## Crystals of space group R3m: minimum direct gaps

For 6 crystals of space group R3m we calculated the minimum direct gaps with LAK in VASP, and the results are gathered in the table below. Before these calculations, all structures were relaxed with PBEsol. The mean atomic mass is not a result of the calculations but follows directly from the chemical formula.

| crystal | mean atomic mass (u) | minimum direct gap (eV) |
|---|---|---|
| Cs2TeI3Br3 | 112.6 | 2.083 |
| Cs2SeI3Br3 | 107.2 | 1.687 |
| MgZnCd3Te5 | 106.5 | 1.610 |
| VTlC2 | 69.8 | 1.007 |
| Si5Sn3 | 62.1 | 0.419 |
| VInC2 | 47.4 | 1.486 |

Looking at the minimum direct gap, the values span from 0.419 eV for Si5Sn3 to 2.083 eV for Cs2TeI3Br3. As a rule of thumb for this table, a higher mean atomic mass goes along with a larger minimum direct gap, though not in every case. One exception to this is VTlC2, which has a higher mean atomic mass than VInC2 (69.8 u against 47.4 u), yet its minimum direct gap of 1.007 eV is smaller than the 1.486 eV of VInC2.

It should be kept in mind that some of these crystals exist only on paper, and calculations like these cannot show whether they can be made.